### Worked example with crystals of four elements: densities of states near the Fermi level

In this example, GPAW and revPBE were used to calculate the densities of states near the Fermi level for 10 crystals of four elements, and the results are collected in the table below. For the geometry, the structures were taken as relaxed earlier with PBE+D3(BJ). Only the mean atomic mass is not calculated here. It is simply derived from the formula of each crystal.

| crystal | DOS within 0.2 eV of the Fermi level (states/eV per atom) | mean atomic mass (u) |
|---|---|---|
| ReMoSeS3 (P3m1) | 0.493 | 76 |
| HfReSeS3 (P3m1) | 0.463 | 90 |
| VSn2Se3S3 (P3m1) | 0.366 | 69 |
| VSbP2Br2 (P-6m2) | 0.559 | 66 |
| TaWSe3S (P3m1) | 0.441 | 106 |
| VWSe2S2 (P-6m2) | 0.259 | 76 |
| ReWSeS3 (P3m1) | 0.465 | 91 |
| VSbP2I2 (P-6m2) | 0.569 | 81 |
| Ga2CdPbO6 (P-3m1) | 0.274 | 56 |
| ReMoTeS3 (P3m1) | 0.360 | 84 |

Among these crystals, VSbP2I2 has the highest density of states near the Fermi level (0.569 states/eV per atom). The lowest value, 0.259 states/eV per atom, is found for VWSe2S2. Within this table, knowing the mean atomic mass of a crystal does not help to predict its density of states near the Fermi level in any clear way.